## Table of maximum zone-centre phonon frequency without LO shift, elastic constant C33 and bulk modulus for crystals that contain iron

Calculations with MEAM in LAMMPS gave the maximum zone-centre phonon frequency without LO shift, elastic constant C33 and bulk modulus of 10 crystals that contain iron, which are collected in this table.

```
crystal              max. phonon at Γ, no LO shift (cm⁻¹)  C33 (GPa)  bulk modulus (GPa)
Fe3Co2Ni (P-3m1)                                    295.3        404                 202
FeCo9 (P-6m2)                                       290.6        350                 198
MnFe2 (CdI2 type)                                   255.6        319                 147
Fe2CoNi2 (R-3m)                                     278.0        314                 193
FeCoNi (I4mm)                                       278.9        285                 193
Fe7Ni2 (P-31m)                                      250.5        283                 174
CrFe2Co2Ni7 (P-4m2)                                 298.8        263                 190
MnFe2Ni2 (P4/mmm)                                   265.5        255                 168
MnFe2Co (P4mm)                                      277.8        241                 178
Fe5Ni (R-3m)                                        298.0        180                 138
```

In most cases, a higher elastic constant C33 went with a higher bulk modulus. MnFe2 and CrFe2Co2Ni7 went against this. With an elastic constant C33 of 319 GPa, MnFe2 exceeded CrFe2Co2Ni7, at 263 GPa, yet the bulk modulus of MnFe2 was 147 GPa and thus lower than the 190 GPa of CrFe2Co2Ni7.